**Outward shift of the neighbours, defect formation energy and maximum shift of a host atom of point defects in crystals that contain cadmium, a worked exercise**

The outward shift of the neighbours, defect formation energy and maximum shift of a host atom of 15 point defects in crystals that contain cadmium appear in the table that follows. They come from calculations with PET-OMAD-S, carried out in UPET.

```
crystal      crystal structure                                             defect  mean outward shift of neighbours (Å)  defect formation energy (eV)  max. shift of a host atom (Å)
SrCd                 CsCl type                       Sr vacancy, cell of 31 atoms                                 0.045                           2.0                            0.1
ZnCd3Te4                 P-43m                       Te vacancy, cell of 31 atoms                                −0.382                           2.4                            0.8
MgZnCdHgTe4                I-4                Zn-on-Mg antisite, cell of 32 atoms                                −0.117                           0.8                            0.1
CdPbSeS                    R3m                 Se-on-S antisite, cell of 28 atoms                                 0.062                           0.1                            0.1
Cd3HgSe4                 P-43m                Cd-on-Hg antisite, cell of 32 atoms                                −0.017                          −0.8                            0.0
MgZnCd4S6                 P3m1          S vacancy (site 2 of 6), cell of 35 atoms                                −0.457                           2.5                            0.7
Zn3BeCd4Te8                 Pm         Zn vacancy (site 1 of 3), cell of 31 atoms                                −0.153                           2.0                            0.3
CdPbTe2                   R-3m                Te-on-Pb antisite, cell of 28 atoms                                −0.063                           1.1                            0.1
BaCdSnH2                  P3m1                Sn-on-Cd antisite, cell of 40 atoms                                −0.289                           0.4                            0.3
Zn2CdSeS2                 Imm2                Zn-on-Cd antisite, cell of 30 atoms                                −0.150                          −0.3                            0.2
MgZnCdTe3                 P3m1  Zn-on-Mg antisite (site 2 of 2), cell of 48 atoms                                −0.110                           0.9                            0.1
MgZn2Cd2S5                 R3m  Cd-on-Zn antisite (site 1 of 2), cell of 30 atoms                                 0.151                           0.3                            0.2
ZnCd4Te5                   R3m         Te vacancy (site 2 of 5), cell of 29 atoms                                −0.446                           2.4                            0.9
CdHgTeS                  P-4m2                       Hg vacancy, cell of 31 atoms                                −0.297                           1.5                            0.6
Zn3CdHg3Te7                R3m  Hg-on-Zn antisite (site 3 of 3), cell of 42 atoms                                 0.144                           0.5                            0.1
```

Of all the crystals listed, the Cd-on-Zn antisite in MgZn2Cd2S5 has the largest outward shift of the neighbours (0.151 Å) and the S vacancy in MgZnCd4S6 the smallest (−0.457 Å). Crystals with a larger outward shift of the neighbours tend, on the whole, to have a smaller maximum shift of a host atom. Compare the Cd-on-Zn antisite in MgZn2Cd2S5 with the Zn-on-Mg antisite in MgZnCdHgTe4. The outward shift of the neighbours of the Cd-on-Zn antisite in MgZn2Cd2S5 is larger (0.151 Å against −0.117 Å), while its maximum shift of a host atom is larger (0.2 Å against 0.1 Å). Each defect is neutral, and its energy is given for atoms exchanged with the pure elements.